### Calculated lattice parameter c, minimum optical phonon frequency, volume per atom and maximum zone-centre phonon frequency without LO shift for crystals with the hcp structure

This entry collects lattice parameter c, minimum optical phonon frequency, volume per atom and maximum zone-centre phonon frequency without LO shift of 12 crystals with the hcp structure. We calculated everything with LDA, using GPAW 26.7.0.

| crystal | c (Å) | min. optical phonon at Γ (cm⁻¹) | volume per atom (Å³) | max. phonon at Γ, no LO shift (cm⁻¹) |
|---|---|---|---|---|
| V | 4.6165 | −126.10 | 12.92 | 340.93 |
| Nb | 5.1505 | −72.24 | 17.53 | 246.52 |
| Tl | 5.3892 | 30.91 | 27.14 | 91.76 |
| Cd | 5.5879 | 38.80 | 20.02 | 96.37 |
| Au | 4.7830 | 42.30 | 16.88 | 153.11 |
| Pd | 4.5043 | 71.40 | 14.25 | 232.22 |
| Ag | 4.6295 | 74.37 | 16.06 | 188.20 |
| Y | 5.5225 | 85.96 | 29.93 | 150.72 |
| Mg | 5.0287 | 130.42 | 21.50 | 259.42 |
| Sc | 4.9856 | 139.56 | 22.58 | 240.85 |
| Rh | 4.3075 | 160.14 | 13.33 | 258.10 |
| Os | 4.2746 | 170.98 | 13.56 | 224.57 |

Of all crystals in the table, Y has the largest volume per atom (29.93 Å³) and V the smallest volume per atom (12.92 Å³). Roughly speaking, lattice parameter c follows volume per atom: a larger volume per atom mostly goes with a larger lattice parameter c. Tl and Cd don't fit this. The volume per atom of Tl is larger (27.14 Å³ vs. 20.02 Å³), but its lattice parameter c of 5.3892 Å is smaller than the 5.5879 Å of Cd. Likewise for Sc and Nb: with 22.58 Å³ against 17.53 Å³, Sc has the larger volume per atom, yet Sc is the one whose lattice parameter c is smaller (4.9856 Å vs. 5.1505 Å). Volumes from LDA usually come out slightly smaller than measured, which makes the densities slightly too high. The table gives the phonon frequencies. Keep in mind that a negative number here is an imaginary frequency, which means the structure is unstable in this form.